## Calculated minimum direct gap, volume per atom and effective hole mass for crystals of space group P3m1

Here we have 8 crystals of space group P3m1, and for each one the table lists the minimum direct gap, volume per atom and effective hole mass, which we calculated with LDA in SIESTA 5.4.2.

```
crystal    minimum direct gap (eV)  volume per atom (Å³)  hole mass (mₑ)
AlIn3N4                       0.42                 14.05             0.2
AlB2Sb2As                     1.48                 19.41             0.2
CdPbSeS                       1.58                 30.84             0.6
MgPbSeS                       1.64                 29.91             0.6
AlAgS2                        1.90                 17.53             0.7
ScAlGaN3                      1.97                  9.48             0.7
Be2AsI                        2.50                 20.44             0.4
MgZnS2                        2.57                 20.66             0.5
```

The volume per atom spans from 9.48 Å³ for ScAlGaN3 up to 30.84 Å³ for CdPbSeS. For minimum direct gap and volume per atom, there's no clear pattern across the table.